The table lists the net spin moments per atom of 12 crystals of the Cu3Au type, calculated with LDA in SIESTA. The crystal structures were relaxed with PBEsol before these calculations. Mean atomic masses need no calculation of the kind above. They are read off the chemical formula.

```json
[
  {"crystal": "AlNi3", "net moment per atom (μB)": 0.12, "mean atomic mass (u)": 50.77},
  {"crystal": "MnNi3", "net moment per atom (μB)": 1.07, "mean atomic mass (u)": 57.75},
  {"crystal": "FeNi3", "net moment per atom (μB)": 1.16, "mean atomic mass (u)": 57.98},
  {"crystal": "Fe3Ag", "net moment per atom (μB)": 1.88, "mean atomic mass (u)": 68.85},
  {"crystal": "Fe3W", "net moment per atom (μB)": 0.38, "mean atomic mass (u)": 87.84},
  {"crystal": "CrRh3", "net moment per atom (μB)": 0.28, "mean atomic mass (u)": 90.18},
  {"crystal": "VPd3", "net moment per atom (μB)": 0.30, "mean atomic mass (u)": 92.55},
  {"crystal": "Ni3Pt", "net moment per atom (μB)": 0.55, "mean atomic mass (u)": 92.79},
  {"crystal": "FeAg3", "net moment per atom (μB)": 0.74, "mean atomic mass (u)": 94.86},
  {"crystal": "NiIr3", "net moment per atom (μB)": 0.31, "mean atomic mass (u)": 158.84},
  {"crystal": "CrPt3", "net moment per atom (μB)": 0.66, "mean atomic mass (u)": 159.31},
  {"crystal": "FePt3", "net moment per atom (μB)": 1.06, "mean atomic mass (u)": 160.27}
]
```

The net spin moment per atom is largest for Fe3Ag, at 1.88 μB, and smallest for AlNi3, at 0.12 μB. Knowing the mean atomic mass of a crystal in this table tells little about its net spin moment per atom. NiIr3 and FePt3 share almost the same mean atomic mass (158.84 u and 160.27 u). The net spin moment per atom still differs clearly, 0.31 μB for NiIr3 against 1.06 μB for FePt3.